**Tungsten-doped crystals compared by change in volume per atom and distance to the site's neighbours**

Here we look at 8 tungsten-doped crystals. For each one, the table gives the change in volume per atom and distance to the site's neighbours, calculated with r2SCAN using GPAW.

| crystal | crystal structure | defect | change in volume (%) | mean distance to neighbours (Å) |
|---|---|---|---|---|
| ZrO2 | P4_2/nmc | W-doped, cell of 24 atoms | -1.557 | 2.00 |
| Zr4Ru2N | Fd-3m | W-doped, cell of 28 atoms | -0.913 | 2.61 |
| TiH | rock salt | W-doped, cell of 32 atoms | -0.157 | 2.00 |
| Nb2AsP | Pc | W-doped, cell of 32 atoms | -0.686 | 2.56 |
| ZrV2 | cubic Laves | W-doped, cell of 24 atoms | -1.761 | 2.99 |
| TiH2 | fluorite | W-doped, cell of 48 atoms | -0.151 | 1.87 |
| TaNbC | P3m1 | W-doped, cell of 27 atoms | -0.770 | 2.15 |
| HfZn2 | cubic Laves | W-doped, cell of 24 atoms | -2.150 | 2.99 |

The largest change in volume per atom belongs to W-doped TiH2 (-0.151 %), and the smallest to W-doped HfZn2 (-2.150 %). The change in volume per atom and the distance to the site's neighbours tend to move in opposite directions: where the change in volume per atom is larger, the distance to the site's neighbours is mostly smaller. The trend is not followed by W-doped Nb2AsP and W-doped ZrO2. The change in volume per atom of W-doped Nb2AsP is larger (-0.686 %, against -1.557 % for W-doped ZrO2), while the distance to the site's neighbours of W-doped Nb2AsP, at 2.56 Å, is larger than the 2.00 Å of W-doped ZrO2. If you take only the 3 crystals that contain zirconium, their change in volume per atom averages -1.410 %, compared with -0.783 % for the rest.